We report the band gaps of 10 crystals that contain nitrogen, calculated at the PBEsol level with GPAW. Geometry relaxation had been carried out with PBE before these calculations. Unlike the other columns, the mean atomic mass comes from the formula alone.

| crystal | structure | mean atomic mass (u) | band gap (eV) |
|---|---|---|---|
| Nb4N3 | I4/mmm | 59.1 | 0.000 |
| GePbAsN | P3m1 | 92.2 | 0.000 |
| TaNbCN | Cm | 75.0 | 0.000 |
| NbMo2CN2 | P3m1 | 54.1 | 0.000 |
| NbCrW3N5 | P3m1 | 76.6 | 0.000 |
| Al3BP2N2 | Pm | 22.7 | 0.551 |
| HfSiGe4N8 | C2/m | 43.5 | 0.835 |
| Al4InBN6 | P3m1 | 26.5 | 1.236 |
| Ge2SiN4 | R3m | 32.8 | 1.808 |
| Si3N4 | P31c | 20.0 | 4.519 |

Crystals that contain silicon (3 in total) have a mean band gap of 2.387 eV, against 0.255 eV for the others. Where the mean atomic mass is higher, the band gap is usually smaller. Compared with Al3BP2N2, Ge2SiN4 has a higher mean atomic mass (32.8 u versus 22.7 u) and yet a larger band gap (1.808 eV versus 0.551 eV).